The following table contains calculated values of ionisation energy, electron affinity and minimum direct gap for 14 films that contain aluminium. The calculations were carried out in the unnamed plane-wave code with r2SCAN. The structures were not relaxed in these calculations. They had already been relaxed with PBEsol.

```
crystal             crystal structure                     film  ionisation energy (eV)  electron affinity (eV)  minimum direct gap (eV)
ScZnAlO4(11-20)                   R3m                    4.8 Å                   5.981                    2.54                    3.499
AlGaIn2Sb4(11-20)                P3m1                   11.2 Å                   4.934                    3.81                    1.204
NbAlO4(010)                      Pnc2                   11.5 Å                   7.585                    4.16                    3.476
AlInSbP(11-20)                    R3m                    6.3 Å                   5.153                    4.87                    0.286
YAlO3(11-20)                     R-3c                   10.5 Å                   6.824                    2.05                    4.771
GaAlAs2(11-20)                    R3m                   18.0 Å                   5.385                    4.19                    1.495
AlGaAg2As2I2(100)                  C2                    6.1 Å                   4.950                    3.52                    1.746
Al2GaInP4(11-20)                  R3m                    5.9 Å                   5.737                    4.95                    0.785
AlGa2InO6(100)                      –  13 Å, Al at the surface                   6.854                    4.21                    2.649
AlAuTe2(11-20)                   P3m1                    8.8 Å                   5.409                    4.04                    1.389
Al3Ga2SbAs4(11-20)                R3m                    6.1 Å                   5.325                    4.94                    0.388
AlGa4P2N3(11-20)                  R3m                    3.4 Å                   5.953                    3.28                    2.732
Ga3AlN4(010)                       Cm                    4.7 Å                   5.751                    3.88                    1.874
AlGaInAs3(110)                 C222_1                   16.5 Å                   4.854                    4.32                    0.543
```

It can be seen that minimum direct gap and electron affinity mostly run in opposite directions: the crystals with a larger minimum direct gap usually have a smaller electron affinity. An exception to this tendency is formed by AlGa2InO6(100) and AlGaIn2Sb4(11-20). The minimum direct gap of AlGa2InO6(100) is larger (2.649 eV against 1.204 eV), yet its electron affinity (4.21 eV) is larger than that of AlGaIn2Sb4(11-20) (3.81 eV). The minimum direct gap of ScZnAlO4(11-20) (3.499 eV) is close to that of NbAlO4(010) (3.476 eV). Their electron affinity, however, differs clearly, with 2.54 eV for ScZnAlO4(11-20) against 4.16 eV for NbAlO4(010).